Calculated minimum direct gap and effective hole mass for crystals of space group R-3m

Listed below are the minimum direct gap and effective hole mass of 9 crystals of space group R-3m. The values were calculated with CP2K 2026.2 at the LDA level. The geometries used here were obtained from an earlier relaxation with PBEsol.

```json
[
  {"crystal": "Ge2Pb3Te5", "minimum direct gap (eV)": 0.6, "hole mass (mₑ)": 0.09},
  {"crystal": "Na4HgP2", "minimum direct gap (eV)": 1.0, "hole mass (mₑ)": 0.65},
  {"crystal": "Sc3GaN4", "minimum direct gap (eV)": 1.4, "hole mass (mₑ)": 0.63},
  {"crystal": "Sc3InN4", "minimum direct gap (eV)": 1.5, "hole mass (mₑ)": 0.39},
  {"crystal": "B", "minimum direct gap (eV)": 1.7, "hole mass (mₑ)": 0.29},
  {"crystal": "ScInN2", "minimum direct gap (eV)": 2.6, "hole mass (mₑ)": 0.40},
  {"crystal": "Mg4Zn3O7", "minimum direct gap (eV)": 2.7, "hole mass (mₑ)": 1.19},
  {"crystal": "ZnSiN2", "minimum direct gap (eV)": 2.7, "hole mass (mₑ)": 0.66},
  {"crystal": "Cs4MgAs2Cl12", "minimum direct gap (eV)": 3.0, "hole mass (mₑ)": 1.76}
]
```

A broad positive correlation between minimum direct gap and effective hole mass is observed, with a larger minimum direct gap mostly going together with a larger effective hole mass. An exception is provided by B and Na4HgP2: B has the larger minimum direct gap (1.7 eV against 1.0 eV), yet its effective hole mass is smaller (0.29 mₑ against 0.65 mₑ). The upper end of the minimum direct gap range is occupied by Cs4MgAs2Cl12 (3.0 eV) and the lower end by Ge2Pb3Te5 (0.6 eV).